## Bulk modulus and longitudinal speed of sound for a set of crystals of space group P2_1/m

Here are the bulk modulus and longitudinal speed of sound I calculated for 13 crystals of space group P2_1/m, using MACE-MPA-0 as implemented in MACE. The mean atomic mass in the table is not a result of the calculations but follows directly from the formula.

| crystal | bulk modulus (GPa) | longitudinal speed of sound (km/s) | mean atomic mass (u) |
|---|---|---|---|
| Co2NiPd | 185 | 5.540 | 71 |
| NiCuAgSn | 100 | 3.814 | 87 |
| Pd2SiGe | 125 | 4.784 | 78 |
| HfTiSiGe | 148 | 5.697 | 82 |
| Cu2PdSn | 114 | 4.007 | 88 |
| Co5AgPd | 165 | 5.301 | 73 |
| CoNiB2 | 254 | 7.478 | 35 |
| CrNi6Mo | 214 | 6.189 | 63 |
| Ni2SiGe | 150 | 5.817 | 55 |
| TiVO4 | 107 | 7.243 | 27 |
| NiPtSiGe | 146 | 4.685 | 89 |
| CdPb3Te2Se2 | 38 | 2.809 | 143 |
| Pt2SiGe | 171 | 4.388 | 123 |

- Of all the crystals in the table, CoNiB2 has the highest longitudinal speed of sound, at 7.478 km/s, while CdPb3Te2Se2 has the lowest, at 2.809 km/s.
- The longitudinal speed of sound tends to move opposite to the mean atomic mass, in the sense that crystals whose mean atomic mass is higher mostly have a lower longitudinal speed of sound.
- HfTiSiGe and Co5AgPd go against the trend. With a mean atomic mass of 82 u, HfTiSiGe lies above Co5AgPd at 73 u, while its longitudinal speed of sound is higher, at 5.697 km/s against 5.301 km/s.
- Take Ni2SiGe 5.817 km/s, Pd2SiGe 4.784 km/s, Pt2SiGe 4.388 km/s, where one element moves down its group and the rest stay the same. The longitudinal speed of sound goes down at every step.
- Among the crystals that contain cobalt, of which there are 3, the mean longitudinal speed of sound comes to 6.106 km/s. The other crystals have a mean of 4.943 km/s.